# Computed lattice parameter c, density and mean nearest-neighbour distance for crystals of the CdI2 type

Using MACE with MACE-MPA-0, we computed the lattice parameter c, density and mean nearest-neighbour distance of 10 crystals of the CdI2 type, and the table reports the results.

| crystal | c (Å) | density (g/cm³) | mean nearest-neighbour distance (Å) |
|---|---|---|---|
| CaSi2 | 4.867 | 2.518 | 2.601 |
| ZnAl2 | 6.855 | 4.080 | 2.796 |
| TiTe2 | 6.875 | 6.016 | 2.780 |
| Sn2O | 6.523 | 6.893 | 2.533 |
| RhTe2 | 5.473 | 7.829 | 2.676 |
| VCo2 | 6.096 | 8.128 | 2.489 |
| Ag2Pt | 7.249 | 13.495 | 2.838 |
| NbW2 | 6.361 | 14.880 | 2.710 |
| Ta2C | 4.893 | 14.978 | 2.194 |
| AgW2 | 2.670 | 15.966 | 2.670 |

The lattice parameter c and the mean nearest-neighbour distance broadly rise together: a larger lattice parameter c usually goes with a larger mean nearest-neighbour distance. Compared with RhTe2, Sn2O has a larger lattice parameter c (6.523 Å versus 5.473 Å) but a mean nearest-neighbour distance that is smaller (2.533 Å versus 2.676 Å), contrary to the general tendency. VCo2 and AgW2 also depart from the trend. Although VCo2 has the larger lattice parameter c of the two, 6.096 Å compared with 2.670 Å, its mean nearest-neighbour distance is smaller, 2.489 Å against 2.670 Å. Of all entries, Ag2Pt shows the largest mean nearest-neighbour distance and Ta2C the smallest, at 2.838 Å and 2.194 Å respectively.